# Single layers that contain oxygen and their calculated ionisation energy, mean nearest-neighbour distance and electron affinity

The following table summarizes the ionisation energy, mean nearest-neighbour distance and electron affinity of 11 single layers that contain oxygen, as calculated with GPAW at the PBEsol level.

| crystal | ionisation energy (eV) | mean nearest-neighbour distance (Å) | electron affinity (eV) |
|---|---|---|---|
| CdPbO2 | 3.96 | 2.2190 | 2.42 |
| Pb4SO3 | 4.27 | 2.3598 | 2.76 |
| ZnAl2O4 | 4.75 | 1.8014 | 3.08 |
| YBiCl2O2 | 6.92 | 2.5006 | 3.21 |
| Sn4S3O | 4.91 | 2.3431 | 3.45 |
| WMoO4 | 6.51 | 2.0193 | 5.34 |
| GeSnO4 | 8.47 | 1.9631 | 5.48 |
| ZrTe2O8 | 9.06 | 1.8289 | 6.16 |
| NiCl2O8 | 7.70 | 1.5103 | 6.28 |
| NiO2 | 8.07 | 1.8623 | 6.78 |
| In2Hg2O5 | 7.41 | 2.2613 | 7.38 |

The electron affinity ranges from 2.42 eV for CdPbO2 to 7.38 eV for In2Hg2O5. In most cases, the ionisation energy is higher where the electron affinity is larger.

A deviation is observed for In2Hg2O5 compared with GeSnO4. Its electron affinity is larger (7.38 eV against 5.48 eV), but its ionisation energy (7.41 eV) is lower than that of GeSnO4 (8.47 eV). A further exception is found for NiO2 and ZrTe2O8. Although the electron affinity of NiO2 is larger (6.78 eV against 6.16 eV), its ionisation energy is lower (8.07 eV against 9.06 eV).